# Calculated Grüneisen parameter and elastic constant C13 of crystals that contain cadmium

Using Quantum ESPRESSO 7.5, PBEsol calculations were carried out for 17 crystals that contain cadmium. The table holds their calculated Grüneisen parameter and elastic constant C13.

| crystal | structure | Grüneisen parameter at 300 K | C13 (GPa) |
|---|---|---|---|
| SrCd2Si2 | I4/mmm | 1.77 | 49 |
| CaCd2As2 | P-3m1 | 1.50 | 31 |
| BaCd2P2 | P-3m1 | 1.45 | 34 |
| CdCO3 | R-3c | 1.02 | 79 |
| CdHgO2 | R-3m | 0.88 | 82 |
| ZnCdTeSe | R3m | 0.75 | 34 |
| ZnCdTe2 | P3m1 | 0.65 | 29 |
| ZnCdSe2 | P-4m2 | 0.64 | 50 |
| ZnCdSeS | P3m1 | 0.63 | 43 |
| Al2CdTe4 | I-4 | 0.60 | 25 |
| HgCdTe2 | R3m | 0.60 | 29 |
| CdAs2 | I4_122 | 0.60 | 37 |
| MgCdSe2 | R3m | 0.47 | 35 |
| CdHgS2 | R3m | 0.42 | 44 |
| CdHgSeS | P3m1 | 0.39 | 40 |
| HgCdSe2 | R3m | 0.38 | 37 |
| CdO | P4_2/mnm | −0.02 | 97 |

No clear relation between the elastic constant C13 and the Grüneisen parameter appeared in this table. Across the table, the Grüneisen parameter ranged from -0.02 for CdO to 1.77 for SrCd2Si2.